Comparison of volume per atom and density of states near the Fermi level across crystals that contain silicon

Calculations with PBEsol in VASP 6.6.1 were carried out for 16 crystals that contain silicon, and the resulting volume per atom and density of states near the Fermi level are tabulated below.

| crystal | volume per atom (Å³) | DOS within 0.2 eV of the Fermi level (states/eV per atom) |
|---|---|---|
| HfTa2SiC2 (P-3m1) | 13.3 | 0.6 |
| MgSiSb2 (R-3m) | 23.5 | 0.5 |
| Ti4AlSi3 (Pm) | 15.0 | 0.5 |
| Ga2CdSiO6 (P-6m2) | 11.6 | 0.1 |
| HfCoIr2Si4 (Pm) | 14.2 | 0.4 |
| AgSiB (P6_3/mmc) | 13.8 | 0.1 |
| Ni2Si (antifluorite) | 12.1 | 0.7 |
| V3Co2RuSi3 (Imm2) | 13.9 | 0.5 |
| Ta2NbSi3Ge3 (C2) | 15.1 | 0.4 |
| TiMoSi2 (Imm2) | 14.4 | 0.4 |
| NbW3Si4 (Pmm2) | 15.0 | 0.4 |
| Ti6SiSnB (P-6) | 15.3 | 0.6 |
| Si3Pb (Fmm2) | 25.6 | 0.1 |
| Pd2PtIrSi4 (Pm) | 14.5 | 0.2 |
| Pd2Ir3RuSi3 (Amm2) | 13.9 | 0.7 |
| TiNi2IrSi4 (Pm) | 12.7 | 0.3 |

The volume per atom ranges from 11.6 Å³ for Ga2CdSiO6 to 25.6 Å³ for Si3Pb. For the crystals listed here, the density of states near the Fermi level cannot be predicted from the volume per atom in any clear way. Although the volume per atom is almost equal for AgSiB (13.8 Å³) and Pd2Ir3RuSi3 (13.9 Å³), a clear difference in density of states near the Fermi level is found, 0.1 states/eV per atom compared with 0.7 states/eV per atom.